Calculated here with PBEsol in VASP: band gap and mean nearest-neighbour distance of 10 crystals of space group Pma2, one row per crystal. The mean atomic mass follows from the formula alone and is not an output of the runs.

\begin{tabular}{lrrr}
\hline
crystal & band gap (eV) & mean nearest-neighbour distance (Å) & mean atomic mass (u) \\
\hline
LaTe2 & 0.000 & 3.211 & 131 \\
HfZnCd & 0.000 & 2.741 & 119 \\
YNiIr & 0.000 & 2.676 & 113 \\
Sc2TaNbFe2Ru2 & 0.000 & 2.646 & 85 \\
SrPbO2 & 1.143 & 2.340 & 82 \\
BaPbO2 & 1.712 & 2.321 & 94 \\
Fe2CoPtB2 & 0.000 & 2.140 & 65 \\
Fe2CoNiB2 & 0.000 & 2.108 & 42 \\
CuBiO2 & 0.937 & 1.973 & 76 \\
KAgH2O2 & 1.186 & 1.476 & 30 \\
\hline
\end{tabular}

As a rule, though with exceptions, the mean atomic mass is higher in crystals whose mean nearest-neighbour distance is larger. Compared with BaPbO2, Sc2TaNbFe2Ru2 has a larger mean nearest-neighbour distance, 2.646 Å against 2.321 Å, and nevertheless a lower mean atomic mass, 85 u against 94 u. At the top of the range sits LaTe2, with a mean nearest-neighbour distance of 3.211 Å. KAgH2O2 is at the bottom with 1.476 Å. With PBEsol, calculated band gaps tend to come out smaller than measured values.